# Calculation of maximum atomic spin moment, defect formation energy and outward shift of the neighbours for point defects in crystals that contain tungsten

This table contains 12 point defects in crystals that contain tungsten. Their maximum atomic spin moment, defect formation energy and outward shift of the neighbours were computed in VASP 6.6.1 with rev-vdW-DF2.

```
crystal     crystal structure                                                      defect  max. spin moment of an atom (μB)  defect formation energy (eV)  mean outward shift of neighbours (Å)
WMoSe3S                  P3m1                          Mo-on-S antisite, cell of 24 atoms                               1.6                           5.5                                −0.056
W3MoTe4Se4               P3m1            W-on-Te antisite (site 2 of 4), cell of 36 atoms                               0.0                           4.1                                −0.181
WMo3Te8                 P-6m2           Mo-on-Te antisite (site 3 of 4), cell of 36 atoms                               0.0                           4.0                                −0.171
WMo3Se8                  Pmm2           Mo-on-Se antisite (site 1 of 4), cell of 24 atoms                               1.5                           4.9                                −0.064
W3MoSe3S5                  Pm  Mo-on-Se antisite (next to 1 Mo and 2 W), cell of 24 atoms                               1.6                           4.8                                −0.077
WMoTe2Se2                P3m1           Mo-on-Te antisite (next to 3 W), cell of 24 atoms                               1.2                           4.1                                −0.144
W3Se2S4                    Cm            W-on-Se antisite (site 2 of 2), cell of 27 atoms                               1.3                           5.7                                −0.033
WMoSe2S2                 P3m1           W-on-Se antisite (next to 3 Mo), cell of 24 atoms                               1.2                           5.7                                −0.053
WMo3Te6Se2               P3m1            W-on-Te antisite (site 5 of 6), cell of 36 atoms                               0.0                           4.7                                −0.173
WMoSe4                  P-6m2          Mo-on-Se antisite (next to 3 Mo), cell of 24 atoms                               1.5                           5.0                                −0.061
W3MoS8                   Pmm2            Mo-on-S antisite (site 3 of 4), cell of 24 atoms                               1.6                           5.3                                −0.049
WMo3Se4S4                  Pm           Mo-on-Se antisite (site 2 of 4), cell of 24 atoms                               1.6                           4.8                                −0.099
```

For the W-on-Se antisite in W3Se2S4 an outward shift of the neighbours of −0.033 Å was obtained, the largest in the set, and for the W-on-Te antisite in W3MoTe4Se4 one of −0.181 Å, the smallest. A tendency is seen for the defect formation energy to rise with the outward shift of the neighbours: a larger outward shift of the neighbours mostly goes with a higher defect formation energy. This tendency is not followed by the Mo-on-Te antisite in WMo3Te8 and the W-on-Te antisite in W3MoTe4Se4. Although the Mo-on-Te antisite in WMo3Te8 has the larger outward shift of the neighbours (−0.171 Å, compared with −0.181 Å for the W-on-Te antisite in W3MoTe4Se4), its defect formation energy of 4.0 eV is lower than the 4.1 eV of the W-on-Te antisite in W3MoTe4Se4. The 4 crystals that contain tellurium have a mean outward shift of the neighbours of −0.167 Å. For the others, the mean is −0.061 Å. The defect energies are calculated for neutral defects, with atoms exchanged with the pure elements.